# Computed Young's modulus, volume per atom and bulk modulus of crystals that contain boron

The table below lists the Young's modulus, volume per atom and bulk modulus of 16 crystals that contain boron, calculated with PET-MAD-S 1.6 in UPET. The column with the mean atomic mass was not calculated in the simulations but taken from the formula of each crystal.

```
crystal            Young's modulus (GPa)  volume per atom (Å³)  bulk modulus (GPa)  mean atomic mass (u)
Al2InBSb4 (R3m)                    69.56                27.869                  53                    83
Y2GaBSb4 (Pm)                      84.50                27.300                  54                    93
Al3BSb4 (P-4m2)                    88.40                26.443                  59                    72
Al3B5As4N4 (Cm)                    89.94                13.511                  74                    31
AlBSbAs (P1)                      123.45                20.799                  75                    59
GaBSbAs (Pmm2)                    132.32                20.384                  78                    69
GaBSbP (P3m1)                     147.24                19.162                  89                    58
Zr2RuB (P6_3/mmc)                 160.96                16.579                 139                    74
AlAgB4C4 (P2/m)                   196.28                 9.600                 151                    23
GaB2P3 (Imm2)                     242.33                14.073                 131                    31
B3SbAs2 (Imm2)                    247.12                15.067                 123                    51
SrB6 (Pm-3m)                      251.46                10.478                 132                    22
AlGaBN3 (P3m1)                    265.40                 9.236                 230                    25
B4P3N (R3m)                       340.96                10.301                 193                    19
TiWBC (R3m)                       396.47                10.674                 246                    64
WMoB4 (P-3m1)                     466.43                 9.135                 262                    54
```

The highest bulk modulus in the table belongs to WMoB4 and the lowest bulk modulus to Al2InBSb4. As a tendency, a crystal with a higher Young's modulus also has a higher bulk modulus. B3SbAs2 and Zr2RuB go against this tendency. The Young's modulus is 247.12 GPa for B3SbAs2 and 160.96 GPa for Zr2RuB, so it is higher for B3SbAs2, but the bulk modulus of B3SbAs2 is lower: 123 GPa compared with 139 GPa.